We consider 15 crystals of space group Cm. Their density and mean nearest-neighbour distance, given in the table, are results of r2SCAN calculations carried out in VASP 6.6.1. The mean atomic mass requires no calculation of the kind described above, since it is fixed by the formula.

| crystal | density (g/cm³) | mean atomic mass (u) | mean nearest-neighbour distance (Å) |
|---|---|---|---|
| GaB3P4 | 3.5 | 28 | 2.01 |
| BaMgBr2F2 | 4.2 | 60 | 2.32 |
| Li4Nb4S7O | 4.4 | 40 | 2.40 |
| Si3GeSn6 | 5.0 | 87 | 2.57 |
| In2AsP | 5.1 | 84 | 2.58 |
| AlGa2InSb3As | 5.2 | 90 | 2.59 |
| Al2In4AsPN4 | 5.4 | 56 | 2.09 |
| Ge3Sb2Te3Se3 | 5.6 | 98 | 2.68 |
| La3ScO6 | 5.8 | 56 | 2.21 |
| Si4GeSn7C4 | 6.0 | 66 | 2.21 |
| VMo2Si5Ge | 6.3 | 51 | 2.57 |
| CdHg3Te2SeS | 7.1 | 135 | 2.66 |
| Zr2HfMoC2N2 | 8.5 | 64 | 2.24 |
| MnCo2Ni4PtB8 | 8.7 | 43 | 1.94 |
| Hf2SnPb3O9 | 9.8 | 83 | 2.11 |

The mean nearest-neighbour distance ranges from 1.94 Å for MnCo2Ni4PtB8 to 2.68 Å for Ge3Sb2Te3Se3. In most cases, the crystals whose mean atomic mass is higher are also those whose mean nearest-neighbour distance is larger. The tendency does not hold in every case. Compare Hf2SnPb3O9 and VMo2Si5Ge: the former has the higher mean atomic mass (83 u against 51 u), but its mean nearest-neighbour distance is smaller (2.11 Å against 2.57 Å). A further exception should be recorded. Of Al2In4AsPN4 and Li4Nb4S7O, it is Al2In4AsPN4 that has the higher mean atomic mass (56 u, compared with 40 u for Li4Nb4S7O). Nevertheless, its mean nearest-neighbour distance is smaller, with 2.09 Å for Al2In4AsPN4 and 2.40 Å for Li4Nb4S7O. These calculations say nothing about whether all of the crystals can be made. Some are purely hypothetical and exist only on paper.